## Maximum atomic spin moment and band gap of crystals that contain manganese

The maximum atomic spin moment and band gap below were calculated for 13 crystals that contain manganese with HSE06, using VASP. Before these calculations, the crystal structures had been relaxed with r2SCAN.

```
crystal            max. spin moment of an atom (μB)  band gap (eV)
Th2MnN3 (Immm)                                3.166            0.0
Sr3Mn2O5 (Immm)                               3.681            0.0
Mn2AlCo (F-43m)                               3.738            0.0
MnHO2 (P2_1/c)                                3.763            3.2
BaMnSbF (P4/nmm)                              4.326            1.7
SrMnSn (P4/nmm)                               4.329            0.2
Sc3MnS4 (Pm-3m)                               4.362            0.0
MnCr2S4 (spinel)                              4.437            1.9
MnZnS2 (P3m1)                                 4.479            2.3
Cs3MnBr5 (I4/mcm)                             4.493            4.9
Mn3WO6 (R-3)                                  4.562            2.4
CaMnO2 (Pmmm)                                 4.584            2.8
MnH4Br2O2 (C2/m)                              4.585            4.5
```

On the whole, the maximum atomic spin moment is larger where the band gap is larger. MnHO2 goes against this: its band gap is larger than that of MnCr2S4 (3.2 eV against 1.9 eV), yet its maximum atomic spin moment is smaller (3.763 μB against 4.437 μB).